**Point defects in crystals that contain titanium: distance to the site's neighbours, gap between filled and empty levels and maximum atomic spin moment**

Unnamed-code calculations at the PBEsol level provide the distance to the site's neighbours, gap between filled and empty levels and maximum atomic spin moment listed here for 11 point defects in crystals that contain titanium.

```
crystal    crystal structure                             defect  mean distance to neighbours (Å)  gap between filled and empty levels (eV)  max. spin moment of an atom (μB)
BaSrTi2O6               Pmm2         Fe-doped, cell of 40 atoms                             1.90                                     0.000                              1.52
Ti2FeCuO6                 R3         Ga-doped, cell of 40 atoms                             2.01                                     0.000                              3.62
TiO2                    Pnma                           6.25% Sb                             2.03                                     0.015                              0.10
HfTiO4                  P2/c                             25% Bi                             2.18                                     0.035                              0.12
Hf2TiVO8                  Pm          F-doped, cell of 24 atoms                             1.95                                     0.069                              1.10
PbTiO3                P2_1/m         Bi-doped, cell of 30 atoms                             2.38                                     0.108                              0.12
ZrTiP2Cl2                  –  Ga-doped, sheet, cell of 36 atoms                             2.97                                     0.109                              0.10
MgHfTiO5                Amm2         In-doped, cell of 48 atoms                             2.13                                     0.139                              0.38
HfTi3O8                   Cm                            12.5% N                             1.92                                     0.234                              0.51
Zr2HfTiO8               C222                            16.7% V                             1.96                                     0.274                              0.72
ZrTiO4                Pmc2_1          N-doped, cell of 24 atoms                             2.06                                     0.311                              0.49
```

Of the crystals in the table, 3 contain zirconium. Their mean gap between filled and empty levels is 0.231 eV, while the remaining ones average 0.075 eV. There is no clear link between maximum atomic spin moment and gap between filled and empty levels among these crystals.